For 9 crystals of space group I4/mmm that contain nitrogen I calculated the band gaps with PBE, using SIESTA 5.4.2, and the following table sets out the results. The crystal structures had been relaxed beforehand with a different method, r2SCAN. Unlike the other values, the mean atomic mass follows from the chemical formula and not from the calculations. Measured band gaps are usually larger than those calculated with PBE.

```
crystal,band gap (eV),mean atomic mass (u)
TiNb4N5,0.000,49
YSc2BN4,0.000,31
HfTi2CN2,0.000,52
Sc4InN5,0.206,36
Sc3Al2N5,0.279,26
YSc2AlN4,0.347,33
YSc2GaN4,0.496,38
Sc3In2N5,0.500,43
YSc2InN4,0.649,44
```

I find a rise in band gap at each step of YSc2BN4 0.000 eV, YSc2AlN4 0.347 eV, YSc2GaN4 0.496 eV, YSc2InN4 0.649 eV, where one element is replaced by the one below it in the group. Here band gap and mean atomic mass do not follow each other in any obvious way. The mean band gap is 0.452 eV for the 3 crystals that contain indium and 0.187 eV for all others.